## Table of computed density of states near the Fermi level and work function for films that contain tungsten

We compute the density of states near the Fermi level and work function of 10 films that contain tungsten with WC, using Quantum ESPRESSO 7.5, and collect the results in the table below. The geometries stem from an earlier relaxation at the PBE level.

| crystal | crystal structure | film | DOS within 0.2 eV of the Fermi level (states/eV per atom) | work function (eV) |
|---|---|---|---|---|
| WO2(100) | rutile | 10.0 Å | 0.333 | 5.94 |
| WMo(110) | – | 9 Å, W at the surface | 0.748 | 4.93 |
| WMo2(001) | Fmmm | 20.2 Å | 0.732 | 4.61 |
| W2MoSi6(010) | Immm | 7.9 Å | 0.547 | 4.51 |
| WMoSi4(010) | Cmmm | 15.8 Å | 0.329 | 4.49 |
| WN(11-20) | WC type | 14.4 Å | 0.519 | 4.57 |
| WMo6(100) | C2/m | 9.0 Å | 0.818 | 4.07 |
| Ta3W2N5(10-10) | – | 8 Å, W at the surface | 0.750 | 4.60 |
| Al4W(110) | I4/m | 13.9 Å | 0.584 | 4.03 |
| WSi3C4(11-20) | P3m1 | 7.8 Å | 0.269 | 4.85 |

With 5.94 eV, WO2(100) reaches the largest work function of the set. Al4W(110) marks the other end with 4.03 eV. No systematic connection between work function and density of states near the Fermi level appears in these data. WMo6(100) and Al4W(110) show that a similar work function (4.07 eV, 4.03 eV) does not imply a similar density of states near the Fermi level (0.818 states/eV per atom, 0.584 states/eV per atom).